Crystals with the zinc-blende structure: elastic constant C44 and lattice parameter a

With VASP 6.6.1, the elastic constant C44 and lattice parameter a were computed at the LAK level for 17 crystals with the zinc-blende structure, which are collected in the following table.

| crystal | C44 (GPa) | a (Å) |
|---|---|---|
| AlSb | 42.35 | 6.27 |
| BN | 474.47 | 3.63 |
| SiSn | 53.17 | 6.10 |
| CdS | 21.05 | 5.97 |
| HfC | 78.37 | 5.06 |
| InN | 73.55 | 5.06 |
| GaP | 70.84 | 5.52 |
| SiGe | 77.62 | 5.62 |
| GaN | 142.03 | 4.55 |
| InP | 49.44 | 5.98 |
| BP | 204.92 | 4.55 |
| SnC | 129.76 | 5.10 |
| SiC | 266.21 | 4.37 |
| InAs | 34.05 | 6.21 |
| BAs | 159.00 | 4.83 |
| GaAs | 59.65 | 5.76 |
| HgS | 23.37 | 6.05 |

The elastic constant C44 ranges from 21.05 GPa for CdS to 474.47 GPa for BN. The lattice parameter a and the elastic constant C44 largely run in opposite directions: the higher the elastic constant C44, the smaller the lattice parameter a in most cases.

One deviation is found for AlSb and CdS. The elastic constant C44 is 42.35 GPa for AlSb and 21.05 GPa for CdS, while the lattice parameter a is 6.27 Å and 5.97 Å, so the lattice parameter a of AlSb is larger despite its higher elastic constant C44. The average elastic constant C44 differs between the 3 crystals that contain boron (279.46 GPa) and the rest of the table (80.10 GPa).